Volume per atom and density for crystals of two elements

The table below gives calculated volume per atom and density for 9 crystals of two elements, obtained with PET-OMAD-S as implemented in UPET. The mean atomic mass is not a calculated result. It follows directly from the chemical formula.

| crystal | structure | volume per atom (Å³) | density (g/cm³) | mean atomic mass (u) |
|---|---|---|---|---|
| W3Mo | R-3m | 15.6 | 17.2 | 161.87 |
| CdAu | Pmma | 18.2 | 14.1 | 154.69 |
| WN2 | P6_3/mmc | 9.4 | 12.4 | 70.62 |
| RuMo | P-3m1 | 14.4 | 11.4 | 98.51 |
| Nb5Ge3 | I4/mcm | 16.3 | 8.7 | 85.30 |
| Zn3Sb | Cu3Au type | 18.0 | 7.3 | 79.47 |
| Al2Sn | P6_222 | 20.0 | 4.8 | 57.56 |
| CO2 | Ima2 | 9.2 | 2.6 | 14.67 |
| Mg2Al5 | I4/mmm | 17.6 | 2.5 | 26.22 |

There is a broad tendency for a higher mean atomic mass to go with a higher density. Nb5Ge3 and WN2 go against this tendency. The mean atomic mass of Nb5Ge3 is higher (85.30 u compared with 70.62 u), but its density, at 8.7 g/cm³, is lower than the 12.4 g/cm³ of WN2. Nb5Ge3 is less dense than WN2 although its atoms are heavier, because they take up more room: 16.3 Å³ per atom against 9.4 Å³. At 17.2 g/cm³, the density of W3Mo is the highest in the table, whereas that of Mg2Al5, at 2.5 g/cm³, is the lowest.